# Minimum direct gap and mean nearest-neighbour distance for a set of crystals of space group P-3m1

Using VASP 6.6.1 with PBEsol, I obtained minimum direct gap and mean nearest-neighbour distance for 9 crystals of space group P-3m1. These are listed in the table.

```
crystal     minimum direct gap (eV)  mean nearest-neighbour distance (Å)
BaCaLi2As2                    0.849                                 2.81
NaLiCu2Te2                    0.915                                 2.73
Ca2NCl                        2.191                                 2.55
SrMg2N2                       1.808                                 2.27
Sc2CF2                        1.335                                 2.20
Ba3Hf2TiO9                    2.781                                 2.19
Ca2NiPtO6                     1.135                                 2.00
Li2ScInO4                     2.374                                 1.87
Li2GaRhO4                     0.520                                 1.83
```

Within this set, the mean nearest-neighbour distance does not follow the minimum direct gap in any recognizable manner.